The density of states near the Fermi level and net spin moment per atom of 9 crystals of space group F-43m were calculated with LDA, using VASP, and are collected in the table. Structural relaxation preceded the calculations and was carried out with PBEsol. The mean atomic mass follows from the formula alone and was not calculated.

```
crystal   mean atomic mass (u)  DOS within 0.2 eV of the Fermi level (states/eV per atom)  net moment per atom (μB)
YHfFe4                    81.8                                                      0.935                       0.9
YZrFe4                    67.3                                                      0.960                       0.9
YNbFe4                    67.5                                                      1.200                       0.9
Mn2IrGe                   93.7                                                      0.758                       0.7
AlCoNiRu                  61.4                                                      1.182                       0.4
LiTiFePt                  76.4                                                      0.994                       0.0
AlCo4Mo                   59.8                                                      1.394                       0.0
TiNbCo4                   62.8                                                      1.525                       0.0
TiCo4Mo                   63.3                                                      1.750                       0.0
```

Among the entries, the highest density of states near the Fermi level belongs to TiCo4Mo, at 1.750 states/eV per atom, and the lowest to Mn2IrGe, at 0.758 states/eV per atom. For the majority of entries, a higher mean atomic mass is accompanied by a lower density of states near the Fermi level.

TiCo4Mo and AlCoNiRu depart from this tendency. TiCo4Mo has the higher mean atomic mass (63.3 u against 61.4 u), yet its density of states near the Fermi level (1.750 states/eV per atom) is higher than that of AlCoNiRu (1.182 states/eV per atom). The 4 crystals that contain cobalt have a mean density of states near the Fermi level of 1.463 states/eV per atom, the others one of 0.969 states/eV per atom.